### Band gaps of crystals that contain sulfur

Here are the band gaps of 9 crystals that contain sulfur, as obtained from PBE calculations with Elk 10.4.9. The crystal structures were relaxed with r2SCAN beforehand, and these calculations use those geometries. Unlike the other columns, the mean atomic mass comes from the formula, not from the calculations.

| crystal | structure | mean atomic mass (u) | band gap (eV) |
|---|---|---|---|
| CaS | rock salt | 36.1 | 2.378 |
| V3S4 | P6_3/m | 40.2 | 0.000 |
| ZnS | rock salt | 48.7 | 0.000 |
| ZnS | wurtzite | 48.7 | 2.211 |
| CdZnS2 | P4/mmm | 60.5 | 0.000 |
| CdS | rock salt | 72.2 | 0.249 |
| ZnCd2HgS4 | P3m1 | 77.4 | 0.665 |
| PbS | rock salt | 119.6 | 0.438 |
| HgSnTeS | P4/mmm | 119.7 | 0.000 |

Sorting by band gap does not put the mean atomic mass in any recognizable order.